Maximum atomic spin moment, formation energy and volume per atom, computed for crystals of three elements

So what's in the table: 7 crystals of three elements, with maximum atomic spin moment, formation energy and volume per atom for each, worked out using PBEsol in the unnamed code.

```
crystal    structure  max. spin moment of an atom (μB)  formation energy (eV/atom)  volume per atom (Å³)
TiAl10W         P312                             0.305                     -0.1738                 15.53
MnFeNi6        Fm-3m                             3.066                     -0.0911                 10.72
Sr3Fe2O5        Immm                             2.124                     -2.1798                 13.44
Co3Rh2Ir          Cm                             1.674                      0.0495                 12.21
VCo6Ge6       P6/mmm                             0.789                     -0.2724                 12.34
VFeO3            R3c                             3.343                     -1.8572                  9.65
Ta2Co7Mo4        R3m                             0.368                     -0.1575                 12.56
```

Maximum atomic spin moment and volume per atom mostly pull in opposite directions in this table. It doesn't hold for Sr3Fe2O5 compared with VCo6Ge6. Its maximum atomic spin moment is larger (2.124 μB against 0.789 μB), yet its volume per atom, at 13.44 Å³, is larger than that of VCo6Ge6, at 12.34 Å³. Of all the crystals listed, TiAl10W comes out with the largest volume per atom, 15.53 Å³, while VFeO3 has the smallest, 9.65 Å³.